### Elastic constant C12, volume per atom, entropy at 298 K and minimum optical phonon frequency across crystals with the Heusler structure that contain tin

13 crystals with the Heusler structure that contain tin listed. Their elastic constant C12, volume per atom, entropy at 298 K and minimum optical phonon frequency were calculated with PET-OMAD-S, run in UPET.

```
crystal,C12 (GPa),volume per atom (Å³),entropy at 298 K (J/(K·mol of atoms)),min. optical phonon at Γ (cm⁻¹)
YAu2Sn,93.8,20.8,51.08,75
YPd2Sn,101.8,18.7,45.55,70
LuPd2Sn,109.2,18.1,46.62,75
YCu2Sn,75.9,17.5,40.55,118
ScPd2Sn,118.0,17.1,41.15,81
LuRu2Sn,104.7,16.8,35.98,148
LuNi2Sn,103.1,15.8,40.99,97
LiPd2Sn,115.9,15.2,35.24,118
ZrNi2Sn,129.2,15.1,38.99,106
HfNi2Sn,136.0,14.9,39.62,116
ScNi2Sn,111.8,14.7,35.25,109
MgNi2Sn,105.7,14.1,33.59,120
Ni2AgSn,146.2,14.0,36.89,152
```

For elastic constant C12, Ni2AgSn is at the top with 146.2 GPa and YCu2Sn at the bottom with 75.9 GPa. Crystals with a higher elastic constant C12 mostly have a smaller volume per atom. Not without exceptions. One case that does not fit: ScPd2Sn against MgNi2Sn. The elastic constant C12 of ScPd2Sn is higher (118.0 GPa against 105.7 GPa). Its volume per atom is larger (17.1 Å³ against 14.1 Å³). Split the table. The 3 crystals that contain yttrium have a mean elastic constant C12 of 90.5 GPa. The remaining ones have 118.0 GPa.